The table below collects the calculated maximum atomic spin moment and formation energy of 10 crystals of space group P4/mmm that contain platinum, obtained with PBEsol in VASP 6.6.1. Unlike the other columns, the mean atomic mass comes from the formula, not from the calculations.

\begin{tabular}{lrrr}
\hline
crystal & mean atomic mass (u) & max. spin moment of an atom (μB) & formation energy (eV/atom) \\
\hline
GdPtSn2 & 147.44 & 6.773 & -0.6715 \\
HfCoPt6 & 175.99 & 2.132 & -0.5610 \\
MnFePt6 & 160.16 & 3.738 & -0.2519 \\
Fe2Pd5Pt & 104.86 & 3.246 & -0.0992 \\
Fe2CoPt & 91.43 & 2.578 & -0.0486 \\
MnNi3Pt2 & 103.53 & 3.338 & -0.0420 \\
Fe13Pt3 & 81.95 & 2.721 & -0.0177 \\
Fe2PtOs & 124.25 & 2.352 & 0.0416 \\
Fe6CuPt & 74.21 & 2.481 & 0.0575 \\
VNiPt & 101.57 & 0.377 & 0.2337 \\
\hline
\end{tabular}

Crystals with a higher formation energy mostly have a lower mean atomic mass. For Fe2PtOs, the formation energy of 0.0416 eV/atom exceeds the -0.0486 eV/atom of Fe2CoPt, yet its mean atomic mass is higher, 124.25 u against 91.43 u, contrary to the trend. In the comparison of VNiPt with Fe13Pt3, the tendency is also broken. Here VNiPt shows the higher formation energy, 0.2337 eV/atom as opposed to -0.0177 eV/atom, but a mean atomic mass of 101.57 u that is higher than the 81.95 u of Fe13Pt3. At the top of the range in formation energy stands VNiPt with 0.2337 eV/atom, while GdPtSn2, with -0.6715 eV/atom, sits at the bottom.